What follows is a table of mean nearest-neighbour distance and density for 6 crystals of space group R-3m, computed with HSE06 in VASP. The mean atomic mass column did not need any calculation, since it comes straight from the chemical formula.

```json
[
  {"crystal": "Mg2TeS", "mean nearest-neighbour distance (Å)": 2.7381, "mean atomic mass (u)": 52.1, "density (g/cm³)": 4.01},
  {"crystal": "Si7Ge", "mean nearest-neighbour distance (Å)": 2.4687, "mean atomic mass (u)": 33.7, "density (g/cm³)": 2.58},
  {"crystal": "SrHfN2", "mean nearest-neighbour distance (Å)": 2.3398, "mean atomic mass (u)": 73.5, "density (g/cm³)": 8.64},
  {"crystal": "CaHfN2", "mean nearest-neighbour distance (Å)": 2.2889, "mean atomic mass (u)": 61.6, "density (g/cm³)": 7.93},
  {"crystal": "MgHfN2", "mean nearest-neighbour distance (Å)": 2.2093, "mean atomic mass (u)": 57.7, "density (g/cm³)": 8.65},
  {"crystal": "MoB3", "mean nearest-neighbour distance (Å)": 1.8656, "mean atomic mass (u)": 32.1, "density (g/cm³)": 5.91}
]
```

The density is highest for MgHfN2 (8.65 g/cm³) and lowest for Si7Ge (2.58 g/cm³). The mean atomic mass and the density mostly move together in this table, with a higher mean atomic mass usually meaning a higher density.

The tendency does not hold for Mg2TeS and MoB3. Although Mg2TeS has a higher mean atomic mass (52.1 u against 32.1 u), its density (4.01 g/cm³) is lower than that of MoB3 (5.91 g/cm³). The reason Mg2TeS ends up less dense than MoB3, despite heavier atoms, is the room each atom occupies. In Mg2TeS it is 21.6 Å³ per atom, in MoB3 only 9.0 Å³. Density is simply mean atomic mass over volume per atom, and here the volume wins. Take MgHfN2 8.65 g/cm³, CaHfN2 7.93 g/cm³, SrHfN2 8.64 g/cm³. Only one element is replaced each time, by the next one down the same group, yet the density goes up at some steps and down at others.